The elastic constant C33, elastic constant C11 and density shown for the following 8 crystals of space group R-3m were obtained by calculation, with PET-OMat-S as the method and UPET 0.3.1 as the code.

| crystal | C33 (GPa) | C11 (GPa) | density (g/cm³) |
|---|---|---|---|
| Fe2CoNi | 331.62 | 255.9 | 8.5 |
| Al2Ni5Pt | 324.51 | 292.1 | 9.4 |
| GeSnN2 | 247.18 | 246.9 | 7.2 |
| HfVSi2 | 209.12 | 204.7 | 7.5 |
| MnAl2Pt4Ru | 193.50 | 247.4 | 13.7 |
| Al4CoNi | 167.01 | 167.0 | 4.1 |
| NbInS4 | 101.01 | 197.6 | 4.4 |
| ZrSiS4 | 80.30 | 83.8 | 3.8 |

Among these crystals, MnAl2Pt4Ru has the highest density (13.7 g/cm³) and ZrSiS4 the lowest (3.8 g/cm³). Crystals with a higher density tend to have a higher elastic constant C11 as well. For HfVSi2 and GeSnN2, the relation is reversed. The density of HfVSi2 is higher (7.5 g/cm³ against 7.2 g/cm³), but its elastic constant C11 is lower (204.7 GPa against 246.9 GPa).